**Volume per atom and density for a set of crystals that contain niobium**

This table contains volume per atom and density of 15 crystals that contain niobium. The values come from r2SCAN calculations run in the unnamed code. Mean atomic masses are derived from the formulas, not from the calculations.

<table>
<tr><th>crystal</th><th>structure</th><th>volume per atom (Å³)</th><th>density (g/cm³)</th><th>mean atomic mass (u)</th></tr>
<tr><td>ScNb3Re2</td><td>Imm2</td><td>18.04</td><td>10.68</td><td>116</td></tr>
<tr><td>Nb3Ge</td><td>Pm-3n</td><td>17.05</td><td>8.56</td><td>88</td></tr>
<tr><td>NbMo3</td><td>Immm</td><td>16.15</td><td>9.79</td><td>95</td></tr>
<tr><td>ZrNbW2Si4</td><td>Pm</td><td>15.26</td><td>9.03</td><td>83</td></tr>
<tr><td>Ti2NbSi4Ge2</td><td>C222</td><td>14.76</td><td>5.58</td><td>50</td></tr>
<tr><td>NbCuRhRu</td><td>P4mm</td><td>14.22</td><td>10.52</td><td>90</td></tr>
<tr><td>Ba2Sr3Ta2Nb2O15</td><td>P3m1</td><td>13.77</td><td>6.66</td><td>55</td></tr>
<tr><td>Sr3Ta2NbO9</td><td>P-3m1</td><td>13.15</td><td>7.26</td><td>57</td></tr>
<tr><td>NbVO5</td><td>Cm</td><td>13.11</td><td>4.05</td><td>32</td></tr>
<tr><td>HfNb3O8</td><td>Imm2</td><td>12.03</td><td>6.73</td><td>49</td></tr>
<tr><td>ZrNbCN</td><td>P4mm</td><td>11.74</td><td>7.43</td><td>53</td></tr>
<tr><td>Zr3NbN4</td><td>P4/mmm</td><td>11.74</td><td>7.47</td><td>53</td></tr>
<tr><td>TiNbRu2O8</td><td>Cmmm</td><td>10.90</td><td>5.98</td><td>39</td></tr>
<tr><td>TaNb5CN5</td><td>P3m1</td><td>10.85</td><td>9.28</td><td>61</td></tr>
<tr><td>Ti3NbN4</td><td>Pmmm</td><td>9.82</td><td>6.19</td><td>37</td></tr>
</table>

Of all entries, ScNb3Re2 shows the largest volume per atom (18.04 Å³) and Ti3NbN4 the smallest (9.82 Å³). Where the mean atomic mass is higher, the volume per atom is usually larger too. The tendency does not hold for TaNb5CN5 compared with Ti2NbSi4Ge2. With mean atomic mass values of 61 u and 50 u, their volumes per atom are 10.85 Å³ and 14.76 Å³, so the volume per atom of TaNb5CN5 is smaller. Likewise, ZrNbCN has a higher mean atomic mass than NbVO5 (53 u against 32 u) and yet a volume per atom that is smaller (11.74 Å³ against 13.11 Å³). Mean volume per atom: 11.04 Å³ for the 4 crystals that contain nitrogen, 14.40 Å³ for the remaining ones.